## Computed density of states near the Fermi level and change in volume per atom for point defects in crystals that contain nitrogen

Listed here are density of states near the Fermi level and change in volume per atom for 10 point defects in crystals that contain nitrogen. The values were obtained from calculations with r2SCAN in the unnamed code.

| crystal | crystal structure | defect | DOS within 0.4 eV of the Fermi level (states/eV per atom) | change in volume (%) |
|---|---|---|---|---|
| B7P2N5 | R3m | 25% Te | 0.07 | 7.0 |
| WN | P6_3/mmc | Sb-doped, cell of 32 atoms | 0.33 | 2.8 |
| Nb4N5 | I4/m | P-doped, cell of 36 atoms | 0.24 | 2.3 |
| Zr3C2N | P-31m | S-doped, cell of 36 atoms | 0.31 | 2.2 |
| TiNb3N4 | P-6m2 | Hf-doped, cell of 32 atoms | 0.33 | 1.3 |
| Ti4C3N | Pm-3m | F-doped, cell of 32 atoms | 0.25 | 1.2 |
| MoN | P6_3mc | Pd-doped, cell of 32 atoms | 0.38 | 1.0 |
| Mn3N2 | I4/mmm | Zn-doped, cell of 40 atoms | 0.29 | 0.1 |
| Ta3CN2 | Cm | O-doped, cell of 36 atoms | 0.37 | 0.1 |
| MgMnMo2N4 | P-3m1 | 6.25% C | 0.18 | −0.5 |

The density of states near the Fermi level ranges from 0.07 states/eV per atom for B7P2N5 with 25% Te to 0.38 states/eV per atom for Pd-doped MoN. The change in volume per atom and the density of states near the Fermi level do not appear to be related in any clear way here.